Below are band gap and lattice parameter a of 8 crystals of space group P4_2/mnm that contain sulfur. The values come from PBEsol calculations run in VASP.

\begin{tabular}{lrr}
\hline
crystal & band gap (eV) & a (Å) \\
\hline
MgS & 3.29 & 6.8012 \\
BeS & 3.11 & 5.8736 \\
ZnS & 2.24 & 6.5227 \\
CdS & 1.18 & 7.0912 \\
KNiPS4 & 0.89 & 8.2644 \\
WS2 & 0.00 & 5.8361 \\
HgS & 0.00 & 7.1782 \\
TiS2 & 0.00 & 5.8324 \\
\hline
\end{tabular}

No clear link between lattice parameter a and band gap appears in these data. Calculated with PBEsol, band gaps usually come out smaller than in experiment.